**Exercise: maximum gap near the Fermi level and substitution energy for a set of point defects in crystals that contain silicon**

The table below listed the maximum gap near the Fermi level and substitution energy of 16 point defects in crystals that contain silicon, all calculated with PBEsol in VASP.

| crystal | crystal structure | defect | max. gap near the Fermi level (eV) | substitution energy (eV) |
|---|---|---|---|---|
| SiPbC2 | P3m1 | Al-doped, cell of 48 atoms | 0.209 | 0.01 |
| Si7Ge5 | R3 | Sn-doped, cell of 24 atoms | 0.235 | 0.40 |
| Si7Ge | P-43m | Sn-doped, cell of 32 atoms | 0.242 | 0.51 |
| Si9Ge | R3m | Ga-doped, cell of 40 atoms | 0.266 | 0.63 |
| BaSi2 | Pnma | Pd-doped, cell of 24 atoms | 0.342 | 0.56 |
| Ca4SiGe | P4/mmm | Bi-doped, cell of 24 atoms | 0.407 | -0.55 |
| CdSiP2 | I-42d | Se-doped, cell of 32 atoms | 0.527 | 2.75 |
| TiSiC2 | P3m1 | Nb-doped, cell of 36 atoms | 0.623 | 0.64 |
| ZrSiC2 | P6_3mc | Nb-doped, +1% biaxial strain in the (0001) plane, cell of 32 atoms | 0.818 | 0.47 |
| ZnSiAs2 | I-42d | Ge-doped, cell of 32 atoms | 0.882 | 0.19 |
| SiC | P6_3mc | In-doped, +1% biaxial strain in the (0001) plane, cell of 32 atoms | 1.579 | 4.23 |
| SnSiO4 | Cmmm | Ga-doped, +2% biaxial strain in the (001) plane, cell of 24 atoms | 2.131 | 0.68 |
| MgZnSi2O6 | R3 | V-doped, cell of 40 atoms | 2.281 | 1.75 |
| ScInSi2O7 | C2 | Zn-doped, cell of 44 atoms | 3.672 | 2.80 |
| Si3GeO8 | Immm | Al-doped, cell of 36 atoms | 3.752 | 0.95 |
| SiO2 | C222_1 | Al-doped, cell of 36 atoms | 5.391 | 2.56 |

The highest substitution energy in the table belonged to In-doped SiC, at 4.23 eV, while Bi-doped Ca4SiGe had the lowest substitution energy, at -0.55 eV. As a rule, though not without exceptions, the crystals with the higher substitution energy were also those with the larger maximum gap near the Fermi level.

For Ga-doped Si9Ge compared with Ge-doped ZnSiAs2, the tendency was reversed. The substitution energy was 0.63 eV against 0.19 eV, while the maximum gap near the Fermi level was 0.266 eV against 0.882 eV, so Ga-doped Si9Ge had the higher substitution energy and still the smaller maximum gap near the Fermi level. The crystals Se-doped CdSiP2 and Zn-doped ScInSi2O7 had nearly the same substitution energy, 2.75 eV and 2.80 eV, but clearly different maximum gaps near the Fermi level, 0.527 eV and 3.672 eV.

We treated the defects as neutral and referred their energies to the pure elements as the source and sink of atoms.